Calculations with PET-OMAD-S, carried out in UPET, provided the longitudinal speed of sound, transverse speed of sound and Young's modulus of the 9 crystals of space group P4/mmm given in the table. The mean atomic mass depends only on the chemical formula and is therefore not a result of the calculations.

| crystal | longitudinal speed of sound (km/s) | mean atomic mass (u) | transverse speed of sound (km/s) | Young's modulus (GPa) |
|---|---|---|---|---|
| ScZrN2 | 8.694 | 41.0 | 5.3 | 404.2 |
| PtRh | 5.079 | 149.0 | 2.7 | 331.2 |
| GaPt6Pb | 3.719 | 180.9 | 1.7 | 142.7 |
| SrCa2SbN | 5.306 | 60.7 | 3.4 | 111.5 |
| Sc2SbAs | 4.965 | 71.6 | 2.8 | 106.9 |
| Sn2AsP | 4.367 | 85.8 | 2.4 | 93.7 |
| BaSrTe2 | 3.300 | 120.0 | 1.9 | 45.1 |
| La2SbAs | 3.711 | 118.6 | 1.4 | 35.6 |
| CsSnICl2 | 2.909 | 89.9 | 1.5 | 23.3 |

The highest Young's modulus in the table is found for ScZrN2, at 404.2 GPa, and the lowest for CsSnICl2, at 23.3 GPa. In general, a higher Young's modulus is accompanied by a higher longitudinal speed of sound. Counter to this tendency, the longitudinal speed of sound of GaPt6Pb (3.719 km/s) is lower than that of Sc2SbAs (4.965 km/s), even though the Young's modulus of GaPt6Pb is higher (142.7 GPa vs 106.9 GPa).